The maximum instantaneous d-shell moment and maximum lasting d-shell moment given here for 14 crystals that contain silver were obtained by calculation, with PBEsol+DMFT as the method and w2dynamics 1.1.5 on the bands of Quantum ESPRESSO 7.5 as the code. The structures used here were relaxed beforehand with r2SCAN, a separate method from the one used for the properties. The DMFT results are for the paramagnetic state at 600 K.

```
crystal	max. instantaneous moment of a d shell (μB)	max. lasting moment of a d shell (μB)
MnAg3 (Cu3Au type)	3.9	3.89
MnAg2Sn (Heusler)	3.9	3.80
VAg8 (I4/mmm)	3.7	3.53
KMnAgCl6 (P312)	3.4	3.24
TlFeAg2S4 (I-4)	3.4	3.27
VAg3 (P4/mmm)	3.2	2.83
CoNi3Ag4 (R3m)	1.9	1.73
TiAg3 (P6_3/mmc)	1.9	0.97
NbCo2Ag (Heusler)	1.8	0.22
AlNi2AgTe4 (I-42m)	1.0	0.24
Al2Ni2CuAg5 (Pm)	1.0	0.42
In3Ni2Ag (Cmmm)	1.0	0.06
NiCuAgSn (Pmmm)	0.9	0.06
Al2NiAg (Heusler)	0.9	0.01
```

The two properties tend to move together: where the maximum lasting d-shell moment is larger, the maximum instantaneous d-shell moment is usually larger too. The tendency does not hold for Al2Ni2CuAg5 and NbCo2Ag. Here the crystal with the larger maximum lasting d-shell moment is Al2Ni2CuAg5 (0.42 μB against 0.22 μB), but the maximum instantaneous d-shell moment of Al2Ni2CuAg5 (1.0 μB) is smaller than that of NbCo2Ag (1.8 μB). Of the crystals in the table, MnAg3 has the largest maximum lasting d-shell moment, at 3.89 μB, and Al2NiAg the smallest maximum lasting d-shell moment, at 0.01 μB. For the 3 entries that contain manganese, the maximum lasting d-shell moment averages 3.64 μB, compared with 1.21 μB for all other entries.